### Calculated formation energy, density and volume per atom of crystals that contain tantalum

All entries in the table come from PBE+D3(BJ) calculations in VASP and give the formation energy, density and volume per atom of 9 crystals that contain tantalum.

| crystal | structure | formation energy (eV/atom) | density (g/cm³) | volume per atom (Å³) |
|---|---|---|---|---|
| Hf2TaSeS5 | P3m1 | -1.44 | 6.867 | 20.884 |
| ZrTa2PtSe8 | C2 | -0.73 | 8.125 | 21.799 |
| Ta2ReMoTe4S4 | Pm | -0.65 | 8.427 | 21.063 |
| TaNbPt2Se7S | Pm | -0.54 | 8.455 | 20.440 |
| ZrHfTaNbS8 | P2/m | -1.38 | 5.595 | 19.786 |
| TaTeS | P-6m2 | -0.70 | 8.769 | 21.499 |
| Ta2W2Se7S | Cm | -0.72 | 8.954 | 20.315 |
| TaWS4 | P-3m1 | -1.04 | 7.536 | 18.106 |
| TaAsCl | P-3m1 | -0.47 | 8.588 | 18.775 |

The formation energy is highest for TaAsCl, at -0.47 eV/atom, and lowest for Hf2TaSeS5, at -1.44 eV/atom. Crystals with a higher formation energy tend to have a higher density as well. The trend does not hold for TaNbPt2Se7S and Ta2W2Se7S, among others: TaNbPt2Se7S has the higher formation energy of the two (-0.54 eV/atom against -0.72 eV/atom) but a lower density (8.455 g/cm³ against 8.954 g/cm³).